The defect formation energy and density of states near the Fermi level of point defects in crystals that contain palladium as calculated

The table below lists 11 point defects in crystals that contain palladium together with their defect formation energy and density of states near the Fermi level, all of which were calculated with PBEsol in CP2K.

```
crystal      crystal structure                                             defect  defect formation energy (eV)  DOS within 0.4 eV of the Fermi level (states/eV per atom)
TiPd2MoSi4              P4/mmm                   H interstitial, cell of 33 atoms                          0.65                                                        0.5
Pd2Si                    P-62m  Pd-on-Si antisite (site 2 of 2), cell of 27 atoms                          5.52                                                        0.4
Ni3Pd2PtSi3               Amm2                       Pd vacancy, cell of 35 atoms                          1.73                                                        0.3
NiPdGe                  P4/nmm                       Ge vacancy, cell of 23 atoms                          2.51                                                        0.4
LaPd2Sb2                P4/nmm         Sb vacancy (5-fold site), cell of 29 atoms                          2.16                                                        0.5
PdPt3Si3Ge                  Pm                Pt-on-Pd antisite, cell of 32 atoms                         −0.18                                                        0.2
ZnPd                    P4/mmm                   H interstitial, cell of 33 atoms                          0.77                                                        0.2
SrPd2Ge2                I4/mmm                   H interstitial, cell of 26 atoms                          0.29                                                        0.5
PdTe                    P4_2/m                  Pd interstitial, cell of 33 atoms                          0.28                                                        0.4
Li2ZnPd4Sn                R-3m                Pd-on-Zn antisite, cell of 32 atoms                          1.31                                                        0.4
Ca2Pd3Ge                  R-3m                Ca-on-Ge antisite, cell of 24 atoms                          2.42                                                        0.4
```

In this table, the defect formation energy and the density of states near the Fermi level show no clear relation to each other. Of all the crystals in the table, the Pd-on-Si antisite in Pd2Si has the highest defect formation energy, at 5.52 eV, whereas the Pt-on-Pd antisite in PdPt3Si3Ge has the lowest defect formation energy, at −0.18 eV.